The data cover 14 crystals that contain lithium. Their band gap, density and density of states near the Fermi level were computed in GPAW 26.7.0 at the rSCAN level. Unlike the other columns, the mean atomic mass is fixed by the formula.

| crystal | band gap (eV) | density (g/cm³) | mean atomic mass (u) | DOS within 0.2 eV of the Fermi level (states/eV per atom) |
|---|---|---|---|---|
| Li2La (P6/mmm) | 0.0 | 3.108 | 50.93 | 0.974 |
| LiPd2Ge (Heusler) | 0.0 | 8.857 | 73.10 | 0.421 |
| LiPd2Si (Heusler) | 0.0 | 7.927 | 61.97 | 0.398 |
| Li4RhH4 (I4/m) | 0.0 | 2.790 | 14.97 | 0.126 |
| LiPd2Pb (Heusler) | 0.0 | 10.611 | 106.75 | 0.403 |
| LiAl2Rh (Heusler) | 0.0 | 5.022 | 40.95 | 0.351 |
| Li4BiH4 (I4/m) | 0.0 | 3.998 | 26.75 | 0.195 |
| LiAl (Fd-3m) | 0.0 | 1.764 | 16.96 | 0.139 |
| Li2AlRh (F-43m) | 0.0 | 4.476 | 35.94 | 0.316 |
| Li2Pt (P6_3/mmc) | 0.0 | 8.491 | 69.65 | 0.130 |
| LiIn2Rh (Heusler) | 0.0 | 8.311 | 84.87 | 0.351 |
| Li2AlPt (F-43m) | 0.0 | 7.150 | 58.99 | 0.327 |
| LiAg (CsCl type) | 0.0 | 6.092 | 57.41 | 0.278 |
| LiGa2Rh (Heusler) | 0.0 | 7.631 | 62.32 | 0.346 |

- The density mostly rises with the mean atomic mass. Crystals with a higher mean atomic mass usually show a higher density.
- Against the trend, the density of Li2La is lower than that of Li2AlRh, at 3.108 g/cm³ against 4.476 g/cm³. This holds although the mean atomic mass of Li2La is higher, at 50.93 u against 35.94 u.
- Heavier atoms would raise the density of Li2La. A larger volume per atom lowers it again. The volume per atom is 27.21 Å³ for Li2La and 13.33 Å³ for Li2AlRh. The volume wins, and Li2La is the less dense of the two.
- The largest value of the density is 10.611 g/cm³, for LiPd2Pb. The smallest is 1.764 g/cm³, for LiAl.